### Table of minimum direct gaps for crystals that contain cadmium

For 14 crystals that contain cadmium, the minimum direct gaps given here come from PBE0@PBE calculations run in GPAW 26.7.0. All crystal structures are those relaxed with PBE before the present runs. The formula alone fixes the mean atomic mass, so this column is not a computed result.

| crystal | structure | minimum direct gap (eV) | mean atomic mass (u) |
|---|---|---|---|
| Ca2Cd2SbAsI2 | Fmm2 | 2.646 | 94.4 |
| ZnCd2HgSe4 | Cm | 1.509 | 100.8 |
| ZnCd2Se2S | Imm2 | 2.222 | 80.0 |
| ZnCdW2O8 | P2 | 5.427 | 56.1 |
| BaCdBiF | P4/nmm | 1.428 | 119.4 |
| CdAl2O4 | spinel | 4.959 | 32.9 |
| Cd2PbSe2S | P-3m1 | 2.071 | 103.7 |
| MgCd2O3 | P-3m1 | 2.543 | 49.5 |
| Cd3TeSeS | Imm2 | 1.815 | 96.0 |
| BaCd2P2 | P-3m1 | 2.005 | 84.8 |
| Ga2Cd3SnO8 | Cm | 2.549 | 51.7 |
| CdF2 | Pbcn | 5.733 | 50.1 |
| ZnCdSe2 | P3m1 | 2.160 | 83.9 |
| CdHClO | P6_3mc | 4.610 | 41.2 |

A higher mean atomic mass generally goes with a smaller minimum direct gap across these crystals. Compare Ca2Cd2SbAsI2 with ZnCd2Se2S: the mean atomic mass is 94.4 u against 80.0 u, while the minimum direct gap is 2.646 eV against 2.222 eV, so the minimum direct gap of Ca2Cd2SbAsI2 is larger despite its higher mean atomic mass. MgCd2O3 and CdF2 have nearly the same mean atomic mass (49.5 u and 50.1 u) but clearly different minimum direct gaps (2.543 eV and 5.733 eV).